I have now computed degree of spin polarisation near the Fermi level and Fermi velocity for 8 crystals with the Heusler structure with PBEsol, running Quantum ESPRESSO, and the results are collected in the following table. Unlike the other columns, the mean atomic mass needs no calculation beyond the formula.

```
crystal  mean atomic mass (u)  degree of spin polarisation (%)  mean Fermi velocity (×10⁵ m/s)
MnGaNi2                  60.5                               32                             4.2
MnNi2Ge                  61.2                               25                             4.0
FeNi2Si                  50.3                               48                             3.4
Fe2RuPb                 105.0                               51                             2.9
AlFe2Sn                  64.3                               33                             2.7
GaFe2Co                  60.1                               55                             2.7
CoNi2Si                  51.1                               56                             2.2
CrRu2Si                  70.6                               97                             1.3
```

CrRu2Si comes out with the highest degree of spin polarisation near the Fermi level in the table, 97 %, while the lowest degree of spin polarisation near the Fermi level, 25 %, belongs to MnNi2Ge. On the whole, a lower Fermi velocity is mostly found in the crystals whose degree of spin polarisation near the Fermi level is higher. The trend does not hold for Fe2RuPb and AlFe2Sn. Although the degree of spin polarisation near the Fermi level of Fe2RuPb is higher (51 % compared with 33 %), its Fermi velocity of 2.9 ×10⁵ m/s is higher than the 2.7 ×10⁵ m/s of AlFe2Sn. The 3 crystals that contain silicon have a mean degree of spin polarisation near the Fermi level of 67 %, while the others average 39 %.